The calculated substitution energy, maximum gap near the Fermi level, distance to the site's neighbours and change in volume per atom of a set of gold-doped crystals

For each of 15 gold-doped crystals, the table gives the substitution energy, maximum gap near the Fermi level, distance to the site's neighbours and change in volume per atom, computed with HSE06 using the unnamed code.

| crystal | crystal structure | defect | substitution energy (eV) | max. gap near the Fermi level (eV) | mean distance to neighbours (Å) | change in volume (%) |
|---|---|---|---|---|---|---|
| Ag2SiTe3 | Cmc2_1 | Au-doped, cell of 36 atoms | 0.328 | 1.185 | 2.756 | -0.388 |
| ZrO2 | P4_2/nmc | Au-doped, cell of 48 atoms | 13.129 | 1.920 | 1.990 | 2.124 |
| CdSiP2 | I-42d | Au-doped, cell of 40 atoms | 1.255 | 1.344 | 2.458 | -0.858 |
| Si2N2O | Cmc2_1 | Au-doped, cell of 40 atoms | 11.012 | 3.627 | 2.027 | 1.271 |
| MnNiHO3 | Cmc2_1 | Au-doped, cell of 24 atoms | 5.061 | 3.261 | 2.146 | 2.822 |
| LiTaO3 | R3c | Au-doped, cell of 70 atoms | 12.796 | 3.514 | 1.980 | -0.438 |
| In2O3 | R-3c | Au-doped, cell of 30 atoms | 5.911 | 1.544 | 2.211 | 0.247 |
| Mg2CdSeS2 | Cmc2_1 | Au-doped, cell of 36 atoms | 4.270 | 1.750 | 2.569 | 0.063 |
| ZnCdSi2As4 | I-4 | Au-doped, cell of 64 atoms | 1.433 | 1.000 | 2.539 | 0.233 |
| BeSe | zinc blende | Au-doped, cell of 54 atoms | 3.541 | 2.675 | 2.495 | 1.736 |
| MgHgS2 | Cm | Au-doped, cell of 32 atoms | 4.254 | 0.885 | 2.532 | 0.095 |
| BiFeO3 | R3c | Au-doped, cell of 40 atoms | 6.258 | 2.329 | 2.164 | 2.015 |
| InGaZnO4 | R3m | Au-doped, cell of 28 atoms | 5.340 | 1.533 | 2.206 | 2.342 |
| LiNbO3 | R3c | Au-doped, cell of 40 atoms | 5.757 | 3.647 | 2.548 | 3.235 |
| ZnCdSi2P4 | I-4 | Au-doped, cell of 40 atoms | 1.144 | 1.247 | 2.433 | -0.767 |

Where the distance to the site's neighbours is larger, the substitution energy is usually lower. The comparison of Au-doped Mg2CdSeS2 with Au-doped ZnCdSi2P4 goes against the trend. With 2.569 Å to 2.433 Å, Au-doped Mg2CdSeS2 has the larger distance to the site's neighbours, but with 4.270 eV to 1.144 eV, its substitution energy is the higher of the two.

Another pair that goes against the trend is Au-doped LiNbO3 and Au-doped CdSiP2. Although Au-doped LiNbO3 has a larger distance to the site's neighbours (2.548 Å, against 2.458 Å for Au-doped CdSiP2), its substitution energy is higher: 5.757 eV as opposed to 1.255 eV. Au-doped ZrO2 has the highest substitution energy in the table, 13.129 eV, and Au-doped Ag2SiTe3 the lowest substitution energy, 0.328 eV. If the table is split in two, the 8 crystals that contain oxygen average 8.158 eV in substitution energy, while the remaining ones average 2.318 eV.

Energies are quoted for neutral defects, with the pure elements serving as the source and sink of atoms.